Density, density of states near the Fermi level, mean nearest-neighbour distance and formation energy for a set of crystals of space group R-3m

Listed here are 12 crystals of space group R-3m together with their density, density of states near the Fermi level, mean nearest-neighbour distance and formation energy, each calculated with r2SCAN in VASP 6.6.1.

```
crystal,density (g/cm³),DOS within 0.2 eV of the Fermi level (states/eV per atom),mean nearest-neighbour distance (Å),formation energy (eV/atom)
BaNa6Sb,2.2,0.5,3.341,-0.18
BaSi2,4.0,0.3,2.737,-0.36
TiVGe2,6.2,0.8,2.523,-0.24
In2TeN,7.5,0.3,2.630,0.20
Nb2Cr3Mo,8.3,1.1,2.622,0.17
TaNb3C4,9.4,0.4,2.234,-0.71
PtGeO2,10.1,0.5,2.042,-0.72
TaVCN,10.7,0.4,2.115,-0.88
Hf5B4N,11.7,0.4,2.366,-0.83
TiPt,12.8,1.3,2.744,-0.61
Hf5NO4,13.7,0.3,2.268,-2.23
Ru3W,14.0,1.4,2.650,0.41
```

The highest formation energy in the table belongs to Ru3W, at 0.41 eV/atom. The lowest belongs to Hf5NO4, at −2.23 eV/atom. There is a general tendency for the formation energy to be higher in crystals whose mean nearest-neighbour distance is larger. TiPt and Nb2Cr3Mo run against this tendency. TiPt has the larger mean nearest-neighbour distance of the two (2.744 Å against 2.622 Å), yet its formation energy is lower (−0.61 eV/atom against 0.17 eV/atom). Another exception concerns BaNa6Sb and Ru3W. Of the two, BaNa6Sb has the larger mean nearest-neighbour distance, 3.341 Å as opposed to 2.650 Å. Its formation energy, however, is lower than that of Ru3W, at −0.18 eV/atom against 0.41 eV/atom. For TaNb3C4 and Hf5NO4 the mean nearest-neighbour distance is 2.234 Å and 2.268 Å, nearly equal, whereas the formation energy is clearly different, −0.71 eV/atom and −2.23 eV/atom. The mean formation energy is −0.93 eV/atom among the 4 crystals that contain nitrogen and −0.28 eV/atom among those that do not.